A table of density of states near the Fermi level, work function and maximum atomic spin moment for films with (100) faces that contain arsenic

We calculated the density of states near the Fermi level, work function and maximum atomic spin moment of 13 films with (100) faces that contain arsenic with PBEsol, using VASP 6.6.1. The results are shown in the table below.

| crystal | crystal structure | film | DOS within 0.2 eV of the Fermi level (states/eV per atom) | work function (eV) | max. spin moment of an atom (μB) |
|---|---|---|---|---|---|
| MnAs(100) | Pnma | 8.1 Å | 0.6 | 4.88 | 3.2 |
| CaCoNiAs2(100) | I-4m2 | 4.0 Å | 0.6 | 4.65 | 0.0 |
| MnCuAs(100) | P4/nmm | 5.3 Å | 0.7 | 4.53 | 3.4 |
| Fe2SbAs3(100) | – | 10 Å, Sb at the surface | 0.7 | 4.42 | 1.2 |
| Cr2AlAs(100) | P2_1 | 14.0 Å | 0.8 | 4.29 | 1.7 |
| Fe2BiAs3(100) | – | 10 Å, Bi at the surface | 0.7 | 4.15 | 1.3 |
| Mn2As(100) | P4/nmm | 8.9 Å | 0.8 | 4.10 | 3.0 |
| ThCo2As2(100) | – | 8 Å, Co at the surface | 0.7 | 4.07 | 0.5 |
| CaFe2AsP(100) | I4mm | 3.9 Å | 1.0 | 4.01 | 1.8 |
| KMnCoAs2(100) | I-4m2 | 7.6 Å | 0.4 | 3.79 | 3.2 |
| RbZrFeAs2(100) | I-4m2 | 8.4 Å | 0.6 | 3.48 | 2.4 |
| LaPrMn2As2(100) | – | 8 Å, Pr at the surface | 1.7 | 2.90 | 2.1 |
| LaMnAs(100) | – | 8 Å, La at the surface | 0.9 | 2.72 | 1.9 |

In this table, the maximum atomic spin moment and the density of states near the Fermi level do not seem to be related in any clear way. Taking the mean maximum atomic spin moment over the 6 crystals that contain manganese gives 2.8 μB. For the remaining crystals, the mean is 1.3 μB. The crystal with the largest maximum atomic spin moment is MnCuAs(100) (3.4 μB), and the one with the smallest maximum atomic spin moment is CaCoNiAs2(100) (0.0 μB).